Effective electron mass, minimum direct gap, effective hole mass and volume per atom for a set of crystals that contain sulfur

The table below lists the effective electron mass, minimum direct gap, effective hole mass and volume per atom of 9 crystals that contain sulfur, all calculated with PBEsol in VASP.

| crystal | electron mass (mₑ) | minimum direct gap (eV) | hole mass (mₑ) | volume per atom (Å³) |
|---|---|---|---|---|
| MgIn2Se2S2 (C2) | 0.175 | 1.48 | 0.4 | 26.315 |
| Zn5TeS4 (I-4m2) | 0.145 | 1.14 | 0.5 | 20.850 |
| MgCd2S3 (P3m1) | 0.162 | 1.50 | 0.4 | 24.033 |
| LiInS2 (I-42d) | 0.289 | 2.18 | 0.6 | 22.396 |
| YCuS2 (R-3m) | 0.640 | 2.21 | 0.6 | 24.728 |
| GeCS4 (I-4) | 0.813 | 2.07 | 0.5 | 19.042 |
| NaCSN (Pbcm) | 1.245 | 4.13 | 2.7 | 17.482 |
| Na2SnAs2S6 (P-3) | 0.374 | 1.49 | 1.0 | 22.298 |
| NbCu3S4 (P-43m) | 1.197 | 2.10 | 0.8 | 19.957 |

Of the crystals listed, NaCSN has the largest minimum direct gap, 4.13 eV, and Zn5TeS4 the smallest, 1.14 eV. There is a general tendency in the table for the minimum direct gap to be larger when the effective electron mass is larger.

GeCS4 and LiInS2 show that the rule can fail. The effective electron mass is larger for GeCS4 (0.813 mₑ) than for LiInS2 (0.289 mₑ), whereas the minimum direct gap is smaller for GeCS4 (2.07 eV) than for LiInS2 (2.18 eV). Another case of this kind is NbCu3S4 compared with YCuS2. Although the effective electron mass of NbCu3S4 (1.197 mₑ) is larger than that of YCuS2 (0.640 mₑ), the minimum direct gap of NbCu3S4 (2.10 eV) is smaller than that of YCuS2 (2.21 eV).